Point defects in crystals that contain germanium: maximum atomic spin moment and gap between filled and empty levels

In this exercise we examine 11 point defects in crystals that contain germanium. The table reports their maximum atomic spin moment and gap between filled and empty levels, each calculated with AM05 as implemented in VASP. It should be mentioned that the crystal structures had been relaxed with r2SCAN before these values were calculated.

```json
[
  {"crystal": "GeO2", "crystal structure": "Pbcn", "defect": "Nb-doped, cell of 24 atoms", "max. spin moment of an atom (μB)": 0.653, "gap between filled and empty levels (eV)": 0.000},
  {"crystal": "Ge3SnO8", "crystal structure": "P2", "defect": "Ge vacancy (site 1 of 3), cell of 23 atoms", "max. spin moment of an atom (μB)": 0.539, "gap between filled and empty levels (eV)": 0.111},
  {"crystal": "GeSnO4", "crystal structure": "Cmmm", "defect": "Ge vacancy, cell of 23 atoms", "max. spin moment of an atom (μB)": 0.482, "gap between filled and empty levels (eV)": 0.000},
  {"crystal": "SiGe3Sn2N8", "crystal structure": "R3m", "defect": "Sn vacancy (6-fold site), cell of 27 atoms", "max. spin moment of an atom (μB)": 0.424, "gap between filled and empty levels (eV)": 0.000},
  {"crystal": "Si3Ge3N8", "crystal structure": "P-6", "defect": "C-doped, cell of 28 atoms", "max. spin moment of an atom (μB)": 0.352, "gap between filled and empty levels (eV)": 0.229},
  {"crystal": "In2Ge2O7", "crystal structure": "Fd-3m", "defect": "B-doped, cell of 44 atoms", "max. spin moment of an atom (μB)": 0.311, "gap between filled and empty levels (eV)": 0.000},
  {"crystal": "SiGe5N8", "crystal structure": "I-4", "defect": "N interstitial, cell of 29 atoms", "max. spin moment of an atom (μB)": 0.309, "gap between filled and empty levels (eV)": 0.122},
  {"crystal": "CaTiGeO5", "crystal structure": "C2/c", "defect": "Bi-doped, cell of 32 atoms", "max. spin moment of an atom (μB)": 0.231, "gap between filled and empty levels (eV)": 0.043},
  {"crystal": "Al2SiGeO7", "crystal structure": "Cm", "defect": "Sb-doped, cell of 44 atoms", "max. spin moment of an atom (μB)": 0.215, "gap between filled and empty levels (eV)": 0.471},
  {"crystal": "Ge2N2O", "crystal structure": "Cmc2_1", "defect": "In-doped, cell of 40 atoms", "max. spin moment of an atom (μB)": 0.185, "gap between filled and empty levels (eV)": 0.000},
  {"crystal": "Ge2SnO6", "crystal structure": "C2/c", "defect": "Bi-doped, cell of 36 atoms", "max. spin moment of an atom (μB)": 0.161, "gap between filled and empty levels (eV)": 0.000}
]
```

The maximum atomic spin moment ranges from 0.161 μB for Bi-doped Ge2SnO6 to 0.653 μB for Nb-doped GeO2. In this table, the gap between filled and empty levels and the maximum atomic spin moment show no clear relation to each other.